Crystals of four elements: band gap, density and formation energy

Calculated band gap, density and formation energy are tabulated for 16 crystals of four elements. Calculations were done with r2SCAN in VASP.

```
crystal               band gap (eV)  density (g/cm³)  formation energy (eV/atom)
Al2CuAuS4 (I-4)                 1.7             4.71                     -0.8519
K2LiSbI6 (Fm-3m)                2.0             3.84                     -1.1862
LuYSi2O7 (C2/m)                 5.3             5.09                     -3.5385
PdPtIr2Si4 (Pm)                 0.0            11.34                     -0.7293
Al2In4As5P (P3m1)               0.8             4.88                     -0.4432
Al2GaB3P6 (P3m1)                0.7             2.98                     -0.2785
CdHgSeS (I-4m2)                 0.2             6.40                     -0.4874
Zn2Sn2As3P (C2)                 0.5             5.27                     -0.2650
Al5InAs3P3 (Cm)                 1.8             3.49                     -0.6229
CuAg3P4Se4 (Pm)                 0.0             5.24                     -0.0998
MgSnSbP (I2_12_12_1)            0.8             4.18                     -0.2700
TiCu2AgMo (I4mm)                0.0             8.72                      0.1890
Cs2Pb2I3Br3 (Pmc2_1)            3.0             5.03                     -1.4731
Fe4Co2SiGe (P-4m2)              0.0             8.23                     -0.2203
GaInAsP (Pmc2_1)                1.0             4.99                     -0.4146
AlGa4Sb3N2 (R3m)                0.0             5.49                      0.0566
```

Where the formation energy is higher, the band gap is usually smaller. Compare MgSnSbP (formation energy -0.2700 eV/atom, band gap 0.8 eV) with PdPtIr2Si4 (formation energy -0.7293 eV/atom, band gap 0.0 eV). MgSnSbP has the higher formation energy, yet the larger band gap.